This table records the minimum direct gaps calculated for 18 crystals that contain nitrogen. GPAW was used with GLLB-SC throughout. The geometries used here came from an earlier relaxation with PBE. The column of mean atomic mass was derived from the formulas alone.

```
crystal	structure	mean atomic mass (u)	minimum direct gap (eV)
YAl3N4	Pm	28.2	4.66
Sc2AlN3	I4/mmm	26.5	1.85
NbN	I4_1md	53.5	1.13
MgZnSi2N4	P2_1	25.2	5.81
Si2GeN4	Cc	26.4	5.14
Li16Nb2N8O	R-3	15.7	6.12
HfSi2N4	Cc	41.5	3.92
Hf3Si3N8	P-6	52.3	4.28
MgSiN2	P3m1	20.1	3.25
GaAlN2	R3m	31.2	4.10
AlGaIn2N4	Fmm2	47.8	1.63
Ge2SnN4	Pm	45.7	2.04
MgSiN2	Pna2_1	20.1	6.84
Al3InN4	Pm	31.5	3.46
Zr5SiN8	I-4	42.6	3.20
Si2GeN4	Imma	26.4	3.55
GaN	NiAs type	41.9	2.14
Zr3Ge3N8	R3	43.1	2.56
```

In most cases, a higher mean atomic mass went with a smaller minimum direct gap. Hf3Si3N8 and Sc2AlN3 went against this. With a mean atomic mass of 52.3 u, Hf3Si3N8 exceeded Sc2AlN3, at 26.5 u, yet the minimum direct gap of Hf3Si3N8 was 4.28 eV and thus larger than the 1.85 eV of Sc2AlN3.